Below: formation energy and mean nearest-neighbour distance for 9 crystals of space group P3m1 that contain silicon, as calculated with PET-OMat-S in UPET 0.3.1. The mean atomic mass was added from the formula and did not come from the calculations.

| crystal | formation energy (eV/atom) | mean nearest-neighbour distance (Å) | mean atomic mass (u) |
|---|---|---|---|
| Si3Ge4C | 0.3277 | 2.2587 | 48.3 |
| Si5Ge2SnC4 | 0.3162 | 1.9912 | 37.7 |
| TaSi2Ge2C | 0.3025 | 2.1884 | 65.7 |
| TaSi5SnC5 | 0.1711 | 1.9627 | 41.7 |
| Pd2RuMo3Si3 | 0.0568 | 2.5022 | 76.2 |
| Ni2RuMo3Si3 | -0.0294 | 2.3987 | 65.6 |
| Pt2RuMo3Si3 | -0.1210 | 2.5137 | 95.9 |
| Co6Ni2SiGe3 | -0.2036 | 2.3565 | 59.7 |
| Li18Si5Ge3 | -0.2858 | 2.5476 | 18.6 |

The mean nearest-neighbour distance ranged from 1.9627 Å for TaSi5SnC5 up to 2.5476 Å for Li18Si5Ge3. In most cases, a crystal with a larger mean nearest-neighbour distance showed a lower formation energy.

Against this tendency, the formation energy of Si3Ge4C (0.3277 eV/atom) was higher than that of TaSi5SnC5 (0.1711 eV/atom), even though Si3Ge4C had the larger mean nearest-neighbour distance (2.2587 Å against 1.9627 Å). For Pd2RuMo3Si3 and Co6Ni2SiGe3 the tendency did not hold either. The mean nearest-neighbour distance was 2.5022 Å for Pd2RuMo3Si3 and 2.3565 Å for Co6Ni2SiGe3, so the mean nearest-neighbour distance of Pd2RuMo3Si3 was larger. The formation energy was 0.0568 eV/atom for Pd2RuMo3Si3 and -0.2036 eV/atom for Co6Ni2SiGe3, so the formation energy of Pd2RuMo3Si3 was higher. With one element replaced by the next one down its group, the mean nearest-neighbour distance went up each time (Ni2RuMo3Si3 2.3987 Å, Pd2RuMo3Si3 2.5022 Å, Pt2RuMo3Si3 2.5137 Å).